For 6 crystals of space group P-62m that contain phosphorus, the formation energy, density and lattice parameter a were calculated with WC using GPAW and are given below. The column of mean atomic mass is taken from the formulae and does not depend on the calculations.

```
crystal  formation energy (eV/atom)  density (g/cm³)  a (Å)  mean atomic mass (u)
Mg4PI5                       -0.973            3.688   8.22                 76.27
Mo6As5P                      -0.353            8.668   5.74                 81.77
Nb6As5P                      -0.792            7.857   5.85                 80.25
Mg4PCl5                      -1.504            2.088   7.42                 30.54
Ta6As5P                      -0.659           12.202   5.84                124.27
FeNiP                        -0.545            7.529   5.73                 48.50
```

Among the crystals listed, Mo6As5P has the highest formation energy, at -0.353 eV/atom, and Mg4PCl5 the lowest, at -1.504 eV/atom. A larger lattice parameter a is in general accompanied by a lower formation energy.

One departure is seen for Mg4PI5, whose lattice parameter a of 8.22 Å is larger than the 7.42 Å of Mg4PCl5, while its formation energy of -0.973 eV/atom is higher than the -1.504 eV/atom of Mg4PCl5. The mean formation energy is -0.601 eV/atom among the 3 crystals that contain arsenic and -1.007 eV/atom among the others.